We calculate the formation energy and band gap of 11 crystals that contain cadmium with r2SCAN, using VASP, and collect the results in the table below.

```
crystal	structure	formation energy (eV/atom)	band gap (eV)
Sr2CdWO6	Fm-3m	-2.5802	3.43
MgCdMo2O8	P2	-2.2293	2.76
Mg3Zn2Cd3O8	Pmm2	-1.9381	1.51
Cd4SeS3	Cm	-0.7817	1.39
Mg2ZnCd2O5	Cm	-1.9512	1.31
Cd3Se2S	Imm2	-0.7637	1.14
Cd4PbS5	C2/m	-0.7014	0.98
Zn3CdO4	R3m	-1.4953	0.50
Cd3P2	Pn-3m	0.0701	0.00
LiCd2Ge	F-43m	-0.0294	0.00
La3CdHg2	P-3m1	-0.5158	0.00
```

The data show a broad trend in which the formation energy is lower where the band gap is larger. Cd3Se2S departs from this trend: its band gap is larger than that of Zn3CdO4 (1.14 eV against 0.50 eV), yet its formation energy is higher (−0.7637 eV/atom against −1.4953 eV/atom). Averaged over the 5 crystals that contain oxygen, the formation energy is −2.0388 eV/atom, compared with −0.4536 eV/atom for the rest.